## Density, mean nearest-neighbour distance and formation energy of crystals of two elements

The table below lists the density, mean nearest-neighbour distance and formation energy of 12 crystals of two elements, all calculated with PBE in SIESTA.

| crystal | structure | density (g/cm³) | mean nearest-neighbour distance (Å) | formation energy (eV/atom) |
|---|---|---|---|---|
| LaMg2 | cubic Laves | 3.693 | 3.2789 | -0.1361 |
| LiMg7 | Im-3m | 1.659 | 3.0646 | -0.0037 |
| Zr3Sn | Pm-3n | 7.210 | 2.9103 | -0.3538 |
| TaAl | P4/mmm | 10.258 | 2.8355 | -0.2217 |
| Al3Sn | Pm-3n | 4.073 | 2.8107 | 0.2395 |
| Al7Cu | P-6m2 | 3.313 | 2.7483 | 0.0038 |
| Al7Co | P-6m2 | 3.334 | 2.6895 | -0.0564 |
| Nb3Ge | Pm-3n | 8.402 | 2.6657 | -0.2741 |
| RhRu3 | P-6m2 | 12.141 | 2.6528 | -0.0069 |
| Ta2Se3 | P2_1/m | 9.535 | 2.6083 | -0.6929 |
| Al2P3 | C2/m | 2.469 | 2.3427 | 0.0410 |
| Nb2O5 | I4/mmm | 3.275 | 1.9220 | -2.6374 |

There is no obvious tendency linking mean nearest-neighbour distance and formation energy among these crystals. The largest mean nearest-neighbour distance in the table belongs to LaMg2 (3.2789 Å). The smallest belongs to Nb2O5 (1.9220 Å). PBE usually gives volumes slightly larger than measured, and so densities slightly too low.